# Crystals that contain germanium: densities

The following densities values were obtained from VASP 6.6.1 calculations with PBE. The set comprised 17 crystals that contain germanium. The mean atomic mass was not a result of the calculations. It followed from the chemical formula.

| crystal | density (g/cm³) | mean atomic mass (u) |
|---|---|---|
| Ta4Ge3 (I-43d) | 12.9 | 134.5 |
| AlIr3Ge (Pm-3m) | 12.3 | 135.3 |
| GeBi5O (P4/nmm) | 10.0 | 161.9 |
| MoGe (rock salt) | 9.1 | 84.3 |
| MoGe (Fd-3m) | 8.7 | 84.3 |
| PdGe3 (Cu3Au type) | 7.6 | 81.1 |
| Co4Ge (Pm-3m) | 6.5 | 61.7 |
| Ge2Sb2Se (Cmmm) | 6.5 | 93.6 |
| Zn3GeO (P4/mmm) | 6.2 | 57.0 |
| GeSe3 (Cu3Au type) | 6.1 | 77.4 |
| Zn2GeN2 (I4/mmm) | 5.9 | 46.3 |
| ZnGe2N4 (Imm2) | 5.5 | 38.1 |
| Zn2Ge3 (Pm-3m) | 5.0 | 69.7 |
| Ge4N3 (I-4) | 4.9 | 47.5 |
| Cs2Ge3 (P4mm) | 4.1 | 96.7 |
| GeS (Pnma) | 4.0 | 52.3 |
| Li2GeN (I4/mmm) | 1.9 | 25.1 |

Of all entries, Ta4Ge3 had the highest density (12.9 g/cm³) and Li2GeN the lowest (1.9 g/cm³). A higher mean atomic mass mostly went together with a higher density. Cs2Ge3 and Co4Ge went against this trend. Cs2Ge3 had the higher mean atomic mass of the two (96.7 u against 61.7 u), yet its density was lower: 4.1 g/cm³ against 6.5 g/cm³. The lower density of Cs2Ge3 compared with Co4Ge came from its volume per atom of 39.41 Å³, against 15.67 Å³. Density equals mean atomic mass divided by volume per atom, so the larger volume outweighed the heavier atoms of Cs2Ge3. Of the entries, 4 contain nitrogen. Their mean density was 4.5 g/cm³, against 7.6 g/cm³ for the others.